Calculations with HSE06 in the unnamed plane-wave code supplied the band gaps shown below for 11 crystals that contain oxygen. All structures used here had first been relaxed with r2SCAN. Unlike the other columns, the mean atomic mass comes from the formula rather than from the calculations.

```
crystal             mean atomic mass (u)  band gap (eV)
CO2 (P4_12_12)                      14.7           8.96
SiO2 (P4_12_12)                     20.0           7.51
MgZn2O3 (P3m1)                      33.8           2.96
Sr2CaV2O7 (Amm2)                    35.8           0.00
LiIO3 (P6_3)                        36.4           5.25
YScNb2O8 (I-4)                      37.3           5.09
LaAlO3 (R-3c)                       42.8           5.31
MgSn2O3 (P3m1)                      51.6           2.00
Ba2HfNbO6 (P4/mmm)                  64.2           0.00
Y3O (P6_322)                        70.7           0.00
IrO2 (rutile)                       74.7           0.00
```

The band gap and the mean atomic mass broadly move in opposite directions: where the former is larger, the latter is usually lower. Compared with MgZn2O3, LaAlO3 has the larger band gap (5.31 eV against 2.96 eV) and yet the higher mean atomic mass (42.8 u against 33.8 u). MgSn2O3 and Sr2CaV2O7 also depart from the tendency: MgSn2O3 has the larger band gap (2.00 eV against 0.00 eV), yet its mean atomic mass of 51.6 u is higher than the 35.8 u of Sr2CaV2O7. Such calculations leave open whether each of these crystals can be made, and some of them exist only on paper.